The table below gives the band gap and effective electron mass of 8 crystals that contain oxygen. All values come from mBJ calculations carried out in VASP. The geometries rest on PBEsol, with which we relax each crystal before the calculations reported here.

```
crystal     structure  band gap (eV)  electron mass (mₑ)
CsReO4       I4_1/amd          4.999                 4.6
OsSnO          Pmn2_1          0.784                 0.7
SnCO4              C2          2.822                 0.6
ZrHfGeSnO8         Pm          3.664                 0.5
Mg3ZnSi2O8       R-3m          5.575                 0.4
SnSb2O6         P-31m          1.771                 0.4
HfSi2SnO8        Immm          4.048                 0.4
SiGe3As4O2         P1          1.063                 0.3
```

The data reveal no systematic link between the effective electron mass and the band gap. The band gap spans a range from 0.784 eV for OsSnO to 5.575 eV for Mg3ZnSi2O8.